Below are 9 crystals that contain oxygen. For each, the bulk modulus and transverse speed of sound were calculated with LDA, using SIESTA.

```
crystal	bulk modulus (GPa)	transverse speed of sound (km/s)
LiTaO3 (cubic perovskite)	224	4.156
Ba2TaPO6 (P4/mmm)	156	3.583
CuO (rock salt)	236	2.839
Mg3NiO4 (Pm-3m)	190	5.353
Nb3RuO8 (Immm)	269	3.868
InAuO2 (R-3m)	148	1.798
BaSrTi2O6 (Fm-3m)	196	4.696
KTaO3 (cubic perovskite)	222	4.388
IrRuO4 (I4_1md)	322	3.120
```

Here the transverse speed of sound does not follow the bulk modulus in any clear way. At the top of the range lies Mg3NiO4, with a transverse speed of sound of 5.353 km/s. At the bottom lies InAuO2, with 1.798 km/s.